# Poisson's ratio, density and longitudinal speed of sound of crystals that contain phosphorus

This screening covered 17 crystals that contain phosphorus. Their Poisson's ratio, density and longitudinal speed of sound were computed with MACE-MPA-0 in MACE and are collected in the table. Unlike the other columns, the mean atomic mass comes from the formula alone, not from the calculations.

| crystal | mean atomic mass (u) | Poisson's ratio | density (g/cm³) | longitudinal speed of sound (km/s) |
|---|---|---|---|---|
| B3P2N (Imm2) | 18.1 | 0.27 | 3.0 | 10.281 |
| B6P5N (P31m) | 19.5 | 0.24 | 2.9 | 9.886 |
| GaB3P4 (P-43m) | 28.3 | 0.28 | 3.5 | 7.668 |
| Li4Mg4AsP3 (P-43m) | 24.4 | 0.24 | 2.2 | 7.053 |
| Al3AsPN (P3m1) | 33.5 | 0.34 | 3.1 | 6.711 |
| MgCdSi2P4 (I-4) | 39.6 | 0.33 | 3.1 | 6.322 |
| AlGaPN (Pmn2_1) | 35.4 | 0.29 | 3.8 | 6.184 |
| GaB3SbP3 (R3m) | 39.6 | 0.33 | 4.3 | 6.158 |
| TaP4 (P4/mmm) | 61.0 | 0.26 | 6.0 | 5.952 |
| GaP (R-3m) | 50.3 | 0.29 | 4.0 | 5.842 |
| Li4Zn4AsP3 (P-43m) | 38.1 | 0.25 | 3.9 | 5.672 |
| Y3As2P (Immm) | 74.6 | 0.23 | 5.1 | 5.435 |
| In2PO5 (P-1) | 42.6 | 0.28 | 5.4 | 5.242 |
| AlGaIn3As2P3 (Pm) | 68.4 | 0.31 | 4.5 | 4.826 |
| AlIn3SbAs2P (Pm) | 84.3 | 0.32 | 4.9 | 4.199 |
| CaHfPd4P4 (C2/m) | 76.8 | 0.40 | 7.8 | 4.159 |
| KNi2Sb2P2 (Immm) | 66.0 | 0.34 | 4.8 | 3.688 |

Where the longitudinal speed of sound is higher, the mean atomic mass is usually lower. TaP4 goes against the trend when set beside Li4Zn4AsP3. Its longitudinal speed of sound is higher, 5.952 km/s against 5.672 km/s, while its mean atomic mass is higher, 61.0 u against 38.1 u. Mean longitudinal speed of sound: 8.498 km/s for the 4 crystals that contain boron, 5.483 km/s for all others. The longitudinal speed of sound ranges from 3.688 km/s for KNi2Sb2P2 to 10.281 km/s for B3P2N.